I calculated the density of states near the Fermi level and formation energy of 8 crystals of space group Amm2 with r2SCAN, using the unnamed code, and collect the results in the table below. The mean atomic mass follows from the formula and does not depend on the calculations.

```
crystal	DOS within 0.2 eV of the Fermi level (states/eV per atom)	formation energy (eV/atom)	mean atomic mass (u)
Ga3InAsN3	0.057	-0.2803	55.12
SiSn	0.356	0.4454	73.40
Al4CoNiPt2	0.410	-0.7835	76.96
CsNO	1.386	-0.2468	54.31
Al3NiCuPt	0.303	-0.5278	66.38
V2Co4Si3Ge	0.744	-0.1845	49.45
HfVSi4	0.532	-0.3792	56.96
GaCu4Ag2Sn	0.253	0.0523	82.29
```

The formation energies and mean atomic masses in the table do not vary together in any evident manner.